**Minimum direct gaps of crystals of space group C2/m**

To get a feel for how such data can be read, we start from a table of 14 crystals of space group C2/m. Their minimum direct gaps were calculated with r2SCAN in VASP 6.6.1. The geometry of each crystal was taken from a previous relaxation, which used PBEsol as its method. The values of mean atomic mass are not outcomes of the calculations but follow from the formula of each crystal.

| crystal | minimum direct gap (eV) | mean atomic mass (u) |
|---|---|---|
| AlGaInN3 | 2.2 | 42.26 |
| YSc2InN4 | 1.7 | 43.71 |
| HfO2 | 5.8 | 70.16 |
| SnPb4Te3S2 | 0.3 | 139.44 |
| MgZn6O7 | 1.9 | 37.76 |
| Ba2LaTaO6 | 4.3 | 69.05 |
| Hf2In2O7 | 3.2 | 63.51 |
| Sr2HfSnN4 | 1.8 | 66.06 |
| Ba2LaNbO6 | 3.7 | 60.25 |
| Sr2ZnTeO6 | 2.4 | 46.42 |
| YAl2Cu3O6 | 2.3 | 35.79 |
| Pb4TeSe3 | 0.7 | 149.16 |
| CaH2CS3Cl | 0.6 | 23.22 |
| Ba2LaVO6 | 2.0 | 56.05 |

- Of all the crystals listed, HfO2 has the largest minimum direct gap (5.8 eV) and SnPb4Te3S2 the smallest (0.3 eV).
- Sorting the table by mean atomic mass leaves the values of minimum direct gap in no recognisable order, so the two appear unrelated in this set.
- Going down a group of the periodic table, the minimum direct gap grows steadily in the series Ba2LaVO6 2.0 eV, Ba2LaNbO6 3.7 eV, Ba2LaTaO6 4.3 eV.
- Averaged over the 8 crystals that contain oxygen, the minimum direct gap is 3.2 eV. For all the other crystals, the average is 1.2 eV.

These results do not tell us whether all of the crystals can really be made. Some of them have so far appeared only in calculations.